Outward shift of the neighbours, maximum shift of a host atom, defect formation energy and maximum gap near the Fermi level of oxygen vacancies

The following table gives outward shift of the neighbours, maximum shift of a host atom, defect formation energy and maximum gap near the Fermi level for 10 oxygen vacancies, as calculated by VASP 6.6.1 at the PBEsol level.

```
crystal	crystal structure	defect	mean outward shift of neighbours (Å)	max. shift of a host atom (Å)	defect formation energy (eV)	max. gap near the Fermi level (eV)
Al2CO	P-6m2	O vacancy, cell of 31 atoms	-0.034	0.045	5.56	1.4
MgSiO3	C2/m	O vacancy (next to 3 Si), cell of 29 atoms	-0.042	0.058	6.40	3.0
ScTaO4	Pc	O vacancy (site 3 of 4), cell of 23 atoms	-0.005	0.093	5.76	2.4
NiP2O6	P-31m	O vacancy, cell of 26 atoms	-0.053	0.109	5.08	1.3
ScBiSO2	P-6m2	O vacancy (4-fold site), cell of 29 atoms	-0.056	0.119	3.43	0.8
ZrO2	Pnma	O vacancy (2-fold site), cell of 23 atoms	-0.086	0.184	6.56	3.0
MgIr2O4	spinel	O vacancy, cell of 27 atoms	-0.161	0.250	2.70	0.5
MgZnO2	I-42d	O vacancy, +0.75% biaxial strain in the (001) plane, cell of 31 atoms	-0.097	0.271	4.81	1.6
Ba2ZnWO6	Fm-3m	O vacancy, cell of 29 atoms	-0.317	0.673	5.45	1.2
MgZnCdO3	Cmc2_1	O vacancy (next to 1 Cd, 1 Mg and 2 Zn), cell of 23 atoms	-0.039	0.729	3.79	1.0
```

Crystals with a higher defect formation energy tend to have a larger maximum gap near the Fermi level. The O vacancy in Ba2ZnWO6 departs from the tendency relative to the O vacancy in MgZnO2: defect formation energy 5.45 eV against 4.81 eV, maximum gap near the Fermi level 1.2 eV against 1.6 eV. Its maximum gap near the Fermi level is thus smaller although its defect formation energy is higher. Neutral defects only. Atoms added or removed are exchanged with the pure elements.